# The change in volume per atom and distance to the site's neighbours of point defects in crystals that contain hafnium

Calculations with SevenNet-0 in SevenNet yield the change in volume per atom and distance to the site's neighbours for 10 point defects in crystals that contain hafnium. These values make up the table.

```
crystal	crystal structure	defect	change in volume (%)	mean distance to neighbours (Å)
ZrHfTiGeO8	I-4	Bi-doped, cell of 48 atoms	2.279	2.360
ZrHfCo4Si4	Cmmm	25% Ge	2.264	2.316
HfTi3N4	Cmmm	8.33% Zr, +1% biaxial strain in the (001) plane	1.178	2.202
ZrHfMo4	F-43m	25% W	0.443	2.709
HfTiO4	I-4m2	N-doped, cell of 30 atoms	0.404	1.983
Hf4CN3	R-3m	O-doped, cell of 32 atoms	0.095	2.352
HfO2	I4_1/amd	Nb-doped, cell of 30 atoms	-0.139	2.064
HfSiO4	I4_1/amd	Ru-doped, cell of 48 atoms	-0.490	2.170
HfMoC	P3m1	Mn-doped, cell of 27 atoms	-2.385	2.077
ZrHfV4	F-43m	Mn-doped, cell of 24 atoms	-3.004	2.935
```

The change in volume per atom does not follow the distance to the site's neighbours in any evident way. Nb-doped HfO2 and Mn-doped HfMoC have nearly the same distance to the site's neighbours, 2.064 Å and 2.077 Å. Their changes in volume per atom differ clearly, at -0.139 % and -2.385 %.